The data set covers 16 crystals that contain scandium. For each crystal it gives shear modulus, minimum optical phonon frequency and elastic constant C13, calculated with PET-OMat-S using UPET 0.3.1.

```json
[
  {"crystal": "RbScCuN2 (P-4m2)", "shear modulus (GPa)": 12.60, "min. optical phonon at Γ (cm⁻¹)": 48, "C13 (GPa)": 18.76},
  {"crystal": "LiScTe2 (R-3m)", "shear modulus (GPa)": 21.95, "min. optical phonon at Γ (cm⁻¹)": 88, "C13 (GPa)": 18.84},
  {"crystal": "ScIn3Pt2 (R3m)", "shear modulus (GPa)": 23.52, "min. optical phonon at Γ (cm⁻¹)": 55, "C13 (GPa)": 72.05},
  {"crystal": "LiScCoH5 (P4/nmm)", "shear modulus (GPa)": 34.98, "min. optical phonon at Γ (cm⁻¹)": 125, "C13 (GPa)": 22.42},
  {"crystal": "Sc3AlCu2 (P4/mmm)", "shear modulus (GPa)": 40.13, "min. optical phonon at Γ (cm⁻¹)": 96, "C13 (GPa)": 70.86},
  {"crystal": "YScSi (I4/mmm)", "shear modulus (GPa)": 46.12, "min. optical phonon at Γ (cm⁻¹)": 112, "C13 (GPa)": 39.60},
  {"crystal": "Li2ScTaRh4 (R-3m)", "shear modulus (GPa)": 52.02, "min. optical phonon at Γ (cm⁻¹)": 84, "C13 (GPa)": 99.29},
  {"crystal": "YScInN3 (P3m1)", "shear modulus (GPa)": 91.78, "min. optical phonon at Γ (cm⁻¹)": 99, "C13 (GPa)": 80.88},
  {"crystal": "Sc3In2N5 (R-3m)", "shear modulus (GPa)": 103.41, "min. optical phonon at Γ (cm⁻¹)": 80, "C13 (GPa)": 89.10},
  {"crystal": "Y3Sc3AlN7 (R3m)", "shear modulus (GPa)": 113.46, "min. optical phonon at Γ (cm⁻¹)": 72, "C13 (GPa)": 80.68},
  {"crystal": "ScTaC2 (P6_3/mmc)", "shear modulus (GPa)": 120.81, "min. optical phonon at Γ (cm⁻¹)": 93, "C13 (GPa)": 152.96},
  {"crystal": "Sc2AlGaN4 (R3m)", "shear modulus (GPa)": 123.69, "min. optical phonon at Γ (cm⁻¹)": 103, "C13 (GPa)": 82.58},
  {"crystal": "ScAl2InN4 (P4/mmm)", "shear modulus (GPa)": 136.86, "min. optical phonon at Γ (cm⁻¹)": -132, "C13 (GPa)": 143.93},
  {"crystal": "YSc4N5 (I4/mmm)", "shear modulus (GPa)": 140.27, "min. optical phonon at Γ (cm⁻¹)": 126, "C13 (GPa)": 93.47},
  {"crystal": "LuSc2N3 (P-3m1)", "shear modulus (GPa)": 142.87, "min. optical phonon at Γ (cm⁻¹)": 125, "C13 (GPa)": 85.45},
  {"crystal": "ScTiN2 (P4/mmm)", "shear modulus (GPa)": 160.58, "min. optical phonon at Γ (cm⁻¹)": 271, "C13 (GPa)": 113.23}
]
```

A higher elastic constant C13 tends to go with a higher shear modulus. Li2ScTaRh4 and Sc2AlGaN4 are one exception to this. The elastic constant C13 of Li2ScTaRh4 is higher (99.29 GPa against 82.58 GPa). Its shear modulus is lower (52.02 GPa against 123.69 GPa). The mean elastic constant C13 is 46.85 GPa for the 3 crystals that contain lithium. For the remaining crystals it is 86.43 GPa. The elastic constant C13 ranges from 18.76 GPa for RbScCuN2 to 152.96 GPa for ScTaC2.

Read a negative phonon frequency in this table as an imaginary one. An imaginary frequency indicates that the crystal is not stable in the listed structure.